The table lists the effective hole mass and volume per atom of 9 crystals of space group Pm, calculated with LDA in SIESTA. Not all crystals here are known to be makeable. Some exist only as calculated structures.

| crystal | hole mass (mₑ) | volume per atom (Å³) |
|---|---|---|
| Sc2ZnSnN4 | 1.6 | 13.535 |
| Mo4Se5S3 | 0.9 | 18.878 |
| Mg2Zn4Ga3InO12 | 0.9 | 11.302 |
| MgZn3O4 | 0.7 | 11.519 |
| Sn4SeS7 | 0.6 | 21.938 |
| Mg2ZnCdSO3 | 0.5 | 14.512 |
| Zn4SeS3 | 0.4 | 19.311 |
| Cd4SeS3 | 0.3 | 24.443 |
| AlGaIn2As2P2 | 0.1 | 23.833 |

AlGaIn2As2P2 sits at the bottom in effective hole mass with 0.1 mₑ. Sc2ZnSnN4 sits at the top with 1.6 mₑ. In most cases, the volume per atom is smaller where the effective hole mass is larger. Sc2ZnSnN4 runs against this: its effective hole mass is larger than that of Mg2Zn4Ga3InO12 (1.6 mₑ against 0.9 mₑ), yet its volume per atom is larger (13.535 Å³ against 11.302 Å³).